Record of shear modulus and volume per atom for crystals that contain molybdenum

This entry records the shear modulus and volume per atom of 12 crystals that contain molybdenum. The values came from PET-OMAD-S calculations run in UPET 0.3.1.

| crystal | structure | shear modulus (GPa) | volume per atom (Å³) |
|---|---|---|---|
| BaSrWMoO8 | I-4 | 27.4 | 15.4 |
| ZrMoSiGe | P4/mmm | 35.5 | 16.0 |
| TiVMoC2 | R3m | 102.6 | 10.9 |
| W5Mo4 | P-3m1 | 108.3 | 15.5 |
| W4Mo3 | I4/mmm | 109.3 | 15.5 |
| WMoO4 | Pc | 113.7 | 11.0 |
| TiMo3CN | Imm2 | 113.9 | 11.9 |
| TaWMo3N5 | P3m1 | 135.2 | 10.1 |
| TaWMo2Si4Ge4 | Imm2 | 136.6 | 14.3 |
| ZrMoCN | R3m | 145.0 | 11.0 |
| WMo3N4 | C2/m | 200.4 | 9.8 |
| TaMo3N4 | P2/m | 202.3 | 10.0 |

The volume per atom was largest for ZrMoSiGe (16.0 Å³) and smallest for WMo3N4 (9.8 Å³). A higher shear modulus tended to go with a smaller volume per atom in this table. Against this tendency, the volume per atom of TaWMo2Si4Ge4 (14.3 Å³) was larger than that of TiVMoC2 (10.9 Å³), even though TaWMo2Si4Ge4 had the higher shear modulus (136.6 GPa against 102.6 GPa). Another exception was found for ZrMoCN and TaWMo3N5. ZrMoCN showed a higher shear modulus than TaWMo3N5, 145.0 GPa against 135.2 GPa, while its volume per atom was larger, 11.0 Å³ against 10.1 Å³. For the 5 crystals that contain nitrogen, the mean volume per atom came to 10.6 Å³. For the remaining crystals it came to 14.1 Å³.